## Calculated maximum atomic spin moment, degree of spin polarisation near the Fermi level and density of states near the Fermi level of crystals of space group P4/mmm

Calculations with LDA (VWN) in FLEUR yielded the maximum atomic spin moment, degree of spin polarisation near the Fermi level and density of states near the Fermi level of 10 crystals of space group P4/mmm, which are listed below. All structures used here were relaxed beforehand with PBEsol. Unlike the other columns, the mean atomic mass is determined by the formula alone and is not a result of the calculations.

| crystal | max. spin moment of an atom (μB) | degree of spin polarisation (%) | mean atomic mass (u) | DOS within 0.2 eV of the Fermi level (states/eV per atom) |
|---|---|---|---|---|
| BaYMn2O5 | 3.16 | 9.90 | 46 | 0.37 |
| Co2SiGe | 0.48 | 46.83 | 55 | 0.95 |
| FeCu | 2.34 | 56.31 | 60 | 1.03 |
| NbFePb2O6 | 2.75 | 48.21 | 66 | 0.33 |
| FeCo2Pd | 2.72 | 65.13 | 70 | 0.93 |
| Mn5Mo3 | 1.57 | 48.20 | 70 | 1.46 |
| CsTiICl2 | 1.52 | 99.25 | 76 | 0.86 |
| Zn2CrAu | 2.89 | 33.73 | 95 | 0.53 |
| MnZn2Au | 2.67 | 36.36 | 96 | 0.46 |
| Co2Pd5Pt | 1.99 | 57.57 | 106 | 1.54 |

The maximum atomic spin moment tends to be smaller where the density of states near the Fermi level is higher, although the trend is not strict. One departure from the trend involves FeCu and CsTiICl2: FeCu has the higher density of states near the Fermi level of the two (1.03 states/eV per atom versus 0.86 states/eV per atom) but the larger maximum atomic spin moment (2.34 μB versus 1.52 μB). Some of the crystals considered here exist only on paper, and calculations of this type cannot show whether all of them can be made.